## Films that contain gallium and their minimum direct gap, ionisation energy and surface energy

Let's start with the table. It has 7 films that contain gallium, and the minimum direct gap, ionisation energy and surface energy for each come from calculations with PBE in CP2K.

```
crystal            crystal structure    film  minimum direct gap (eV)  ionisation energy (eV)  surface energy (J/m²)
Ga5BiSb4(11-20)                  R3m   8.9 Å                     0.71                     4.4                   0.38
GaCuSe2(110)                   I-42d   6.0 Å                     1.01                     5.3                   0.30
Al4GaAs4P(11-20)                 R3m   8.0 Å                     1.50                     5.4                   0.71
AlGaO3(11-20)                    R3c   9.9 Å                     2.10                     7.1                   1.59
Al3GaIn2N6(10-10)               P31m   4.9 Å                     0.73                     5.0                   1.63
Ga2AsP(11-20)                    R3m   8.0 Å                     1.50                     5.2                   0.61
Ga2Se3(010)                       Cc  18.0 Å                     1.16                     5.3                   0.31
```

A crystal with a larger minimum direct gap here usually also has a higher ionisation energy, though it isn't a strict rule. Against the trend, Ga2AsP(11-20) has a larger minimum direct gap than GaCuSe2(110), 1.50 eV against 1.01 eV, and an ionisation energy that is lower, 5.2 eV against 5.3 eV. Averaged over the 3 crystals that contain aluminium, the ionisation energy is 5.8 eV, while the others come to 5.0 eV.